## Computed mean nearest-neighbour distance, bulk modulus and density across crystals that contain gold

We report the mean nearest-neighbour distance, bulk modulus and density of 8 crystals that contain gold. The values were obtained from r2SCAN calculations in the unnamed plane-wave code. The mean atomic mass in the table is not a result of the calculations. It follows directly from the chemical formula.

```
crystal            mean atomic mass (u)  mean nearest-neighbour distance (Å)  bulk modulus (GPa)  density (g/cm³)
Ag4Au4Sn (Imm2)                  148.67                                 2.90               113.8             13.7
In2Au (CdI2 type)                142.20                                 2.83                46.7             10.0
In2AuSb3 (P-3m1)                 131.98                                 2.91                53.0              8.2
InAg2Au (P-3m1)                  131.88                                 2.89                89.5             11.6
MnAu (CsCl type)                 125.95                                 2.78               121.9             12.6
Ag7AuSn (Imm2)                   118.97                                 2.90               100.9             11.0
NbAu3Se2S2 (Cmm2)                113.23                                 2.45                36.2              7.0
Mg2AgAu (P4/mmm)                  88.36                                 2.84                81.9              8.3
```

On the whole, the bulk modulus and the density rise together, with a higher bulk modulus mostly matching a higher density. A departure from this pattern appears for In2AuSb3 and In2Au. The bulk modulus is higher for In2AuSb3 (53.0 GPa) than for In2Au (46.7 GPa), yet the density is lower for In2AuSb3 (8.2 g/cm³) than for In2Au (10.0 g/cm³). The highest density in the table belongs to Ag4Au4Sn, at 13.7 g/cm³, and the lowest density to NbAu3Se2S2, at 7.0 g/cm³.